The table below lists density of states near the Fermi level and net spin moment per atom for 8 films with (001) faces, calculated with PBEsol in FLEUR.

```
crystal          crystal structure                     film  DOS within 0.2 eV of the Fermi level (states/eV per atom)  net moment per atom (μB)
Co(001)                          –  10 Å, Co at the surface                                                       1.13                       1.7
Co2PdPt(001)                     –   9 Å, Pd at the surface                                                       1.28                       1.1
FeNi2Cu(001)                     –   9 Å, Cu at the surface                                                       0.89                       0.9
FeB(001)                         –   8 Å, Fe at the surface                                                       0.66                       0.8
Ni(001)                        fcc                    6.9 Å                                                       1.78                       0.7
Mn2AlInGe2(001)                  –  12 Å, In at the surface                                                       0.48                       0.6
CoCu2(001)                  I4/mmm                   11.0 Å                                                       0.90                       0.5
Ni2CuPt(001)                     –   8 Å, Pt at the surface                                                       1.42                       0.2
```

Co(001) has the largest net spin moment per atom, 1.7 μB, and Ni2CuPt(001) the smallest, 0.2 μB. The data show no consistent pattern between net spin moment per atom and density of states near the Fermi level. The 3 entries that contain cobalt have an average net spin moment per atom of 1.1 μB, compared with 0.6 μB for all other entries.